The substitution energy, distance to the site's neighbours and change in volume per atom of point defects in crystals that contain silicon

Using UPET with PET-MAD-S 1.6, the substitution energy, distance to the site's neighbours and change in volume per atom were computed for 8 point defects in crystals that contain silicon. The table below summarises the results.

```
crystal  crystal structure                      defect  substitution energy (eV)  mean distance to neighbours (Å)  change in volume (%)
Ru2SiGe             P4/mmm  Ga-doped, cell of 32 atoms                    -0.735                           2.6107                 -0.11
SiSn                  Ama2  Al-doped, cell of 32 atoms                    -0.450                           2.5151                  0.26
TaSi2               P6_222  Ge-doped, cell of 27 atoms                     0.476                           2.8540                  0.70
SiGe                  Imm2  Sn-doped, cell of 32 atoms                     0.529                           2.5431                  1.67
SiGe11                  Cm  Sb-doped, cell of 24 atoms                     0.713                           2.6293                  2.79
Si4SnC5                R3m  Al-doped, cell of 40 atoms                     0.716                           1.9963                  0.58
Ta5Si3              I4/mcm  Sb-doped, cell of 32 atoms                     2.902                           2.7011                  2.04
WSiGe                 I4mm  Bi-doped, cell of 27 atoms                     3.276                           2.7800                  3.29
```

No crystal in the table exceeded Bi-doped WSiGe in change in volume per atom (3.29 %), and none fell below Ga-doped Ru2SiGe (-0.11 %). On the whole, where the change in volume per atom was larger, the substitution energy was higher too. This tendency did not hold for Sn-doped SiGe and Al-doped Si4SnC5. Although Sn-doped SiGe had the larger change in volume per atom (1.67 % against 0.58 %), its substitution energy of 0.529 eV was lower than the 0.716 eV of Al-doped Si4SnC5.

The defects carried no charge, and their energies were taken relative to the pure elements with which atoms were exchanged.